Calculated longitudinal speed of sound, density and bulk modulus for crystals of three elements

The values in this table are longitudinal speed of sound, density and bulk modulus for 9 crystals of three elements, calculated in Quantum ESPRESSO at the PBEsol level. The mean atomic mass column comes from the chemical formula alone, not from the calculations.

| crystal | longitudinal speed of sound (km/s) | density (g/cm³) | mean atomic mass (u) | bulk modulus (GPa) |
|---|---|---|---|---|
| Pb2SeS (P-3m1) | 3.49 | 8.095 | 131 | 57 |
| Al4PN3 (Pm) | 9.34 | 3.005 | 23 | 153 |
| HfRuTe (half-Heusler) | 4.71 | 11.119 | 136 | 159 |
| CsBrO3 (R3m) | 2.68 | 4.407 | 52 | 18 |
| Al3Rh2Ru (P-3m1) | 6.87 | 8.202 | 65 | 218 |
| MnCoS (half-Heusler) | 5.46 | 6.345 | 49 | 164 |
| B2PN (Pmc2_1) | 12.76 | 3.224 | 17 | 235 |
| Al2NiOs (P4/mmm) | 6.12 | 9.945 | 76 | 212 |
| Mg3CuO4 (Pm-3m) | 8.35 | 4.492 | 25 | 171 |

If you compare mean atomic masses and longitudinal speeds of sound, the crystals with the higher mean atomic masses mostly have the lower longitudinal speeds of sound. HfRuTe goes against this. Its mean atomic mass is higher than that of CsBrO3 (136 u against 52 u), yet its longitudinal speed of sound is higher (4.71 km/s against 2.68 km/s). Another exception shows up when Al3Rh2Ru is compared with MnCoS. The mean atomic mass of Al3Rh2Ru is higher, 65 u against 49 u, yet its longitudinal speed of sound is higher: 6.87 km/s for Al3Rh2Ru and 5.46 km/s for MnCoS.